### Lattice parameter a, maximum atomic spin moment and band gap on the k-point mesh for a set of crystals of space group P-3c1

For 8 crystals of space group P-3c1, the lattice parameter a, maximum atomic spin moment and band gap on the k-point mesh were calculated with PBE+U using VASP and are given below. Gaps under 0.1 eV are given as zero.

```
crystal      a (Å)  max. spin moment of an atom (μB)  gap on the k-point mesh (eV)
Ta2Mn2Cd2O9   5.53                              4.63                           2.2
Nb2Mn4O9      5.39                              4.59                           2.4
CaFe2Si2O8    5.28                              4.26                           3.1
ScMn3In2O9    5.99                              3.84                           1.2
MgCr2Si2O8    5.02                              2.89                           1.5
CaCr2Si2O8    5.17                              2.88                           2.2
Nb2Zn2Co2O9   5.25                              2.72                           2.1
Ti2V4O9       5.14                              2.52                           1.0
```

Crystals with a larger lattice parameter a tend to have a larger maximum atomic spin moment as well. The tendency is not followed by ScMn3In2O9 and Nb2Mn4O9. Although the lattice parameter a of ScMn3In2O9 is larger (5.99 Å against 5.39 Å), its maximum atomic spin moment is smaller than that of Nb2Mn4O9 (3.84 μB against 4.59 μB). Nb2Zn2Co2O9 and MgCr2Si2O8 constitute a further case that runs counter to the tendency. The lattice parameter a is larger for Nb2Zn2Co2O9, at 5.25 Å versus 5.02 Å, whereas the maximum atomic spin moment is smaller for Nb2Zn2Co2O9 (2.72 μB) than for MgCr2Si2O8 (2.89 μB). CaFe2Si2O8 and Nb2Zn2Co2O9 have nearly the same lattice parameter a (5.28 Å and 5.25 Å), but clearly different values of maximum atomic spin moment (4.26 μB and 2.72 μB). The mean lattice parameter a is 5.64 Å among the 3 crystals that contain manganese and 5.17 Å among the others. Values of lattice parameter a extend from 5.02 Å, calculated for MgCr2Si2O8, up to 5.99 Å, calculated for ScMn3In2O9.